Using the unnamed code at the rVV10 level, we obtain the distance to the site's neighbours, change in volume per atom and substitution energy of 8 point defects in crystals that contain antimony, listed in the table.

| crystal | crystal structure | defect | mean distance to neighbours (Å) | change in volume (%) | substitution energy (eV) |
|---|---|---|---|---|---|
| Bi3SbTe5Se | R3m | As-doped, cell of 40 atoms | 2.9246 | −0.647 | 1.07 |
| GeSb4Te6S | P-3m1 | Hg-doped, cell of 48 atoms | 3.1460 | −0.750 | 0.60 |
| GaGe2SbTe4Se | P3m1 | Bi-doped, cell of 36 atoms | 3.1682 | 0.682 | −0.19 |
| SbTe | P-3m1 | Sn-doped, cell of 48 atoms | 3.1850 | −0.282 | −0.35 |
| SnSb2Te4 | R-3m | Ga-doped, cell of 28 atoms | 3.1398 | −1.644 | 0.23 |
| Sb2TeSe2 | R3m | P-doped, cell of 35 atoms | 2.9314 | −1.123 | 1.32 |
| Sb2Te2Se | R-3m | Si-doped, cell of 35 atoms | 2.7318 | −1.479 | 1.88 |
| Sb2Te3 | R-3m | Co-doped, cell of 35 atoms | 2.6848 | −2.292 | 0.95 |

- The substitution energy is highest for Si-doped Sb2Te2Se, at 1.88 eV, and lowest for Sn-doped SbTe, at −0.35 eV.
- Crystals with a higher substitution energy mostly have a smaller distance to the site's neighbours.
- A case that does not fit is the comparison of P-doped Sb2TeSe2 (substitution energy 1.32 eV, distance to the site's neighbours 2.9314 Å) with Co-doped Sb2Te3 (substitution energy 0.95 eV, distance to the site's neighbours 2.6848 Å), where the higher substitution energy is accompanied by a larger distance to the site's neighbours.
- Grouping the 4 crystals that contain selenium gives a mean substitution energy of 1.02 eV. Outside this group the mean is 0.36 eV.

Each defect is neutral, and its energy takes the pure elements as the source and sink of the exchanged atoms.